## Calculated mean nearest-neighbour distance, density and band gap of crystals of space group P-1

We list below the mean nearest-neighbour distance, density and band gap of 8 crystals of space group P-1. None of these numbers is measured: all come from PBEsol calculations run in VASP 6.6.1.

\begin{tabular}{lrrr}
\hline
crystal & mean nearest-neighbour distance (Å) & density (g/cm³) & band gap (eV) \\
\hline
ScV2GaO8 & 1.809 & 4.71 & 1.95 \\
BaCdAs2O7 & 1.840 & 5.27 & 2.57 \\
BaSrCu2O4 & 2.039 & 5.71 & 0.00 \\
AlAgPt2F12 & 1.897 & 5.89 & 1.41 \\
Ca4ZrHf3Te12 & 2.897 & 6.50 & 0.15 \\
La4LuSc3O12 & 2.153 & 6.53 & 3.79 \\
NbMo3 & 2.719 & 10.01 & 0.00 \\
Hf2N2O & 2.051 & 10.81 & 1.88 \\
\hline
\end{tabular}

In most of the table, the density grows with the mean nearest-neighbour distance, so that a larger mean nearest-neighbour distance tends to come with a higher density. Ca4ZrHf3Te12 and Hf2N2O go against this. Although Ca4ZrHf3Te12 has the larger mean nearest-neighbour distance of the two (2.897 Å and 2.051 Å), its density of 6.50 g/cm³ is lower than the 10.81 g/cm³ of Hf2N2O. A similar mean nearest-neighbour distance does not guarantee a similar density. BaSrCu2O4 has 2.039 Å and Hf2N2O has 2.051 Å, but their densities are 5.71 g/cm³ and 10.81 g/cm³. The density ranges from 4.71 g/cm³ for ScV2GaO8 up to 10.81 g/cm³ for Hf2N2O.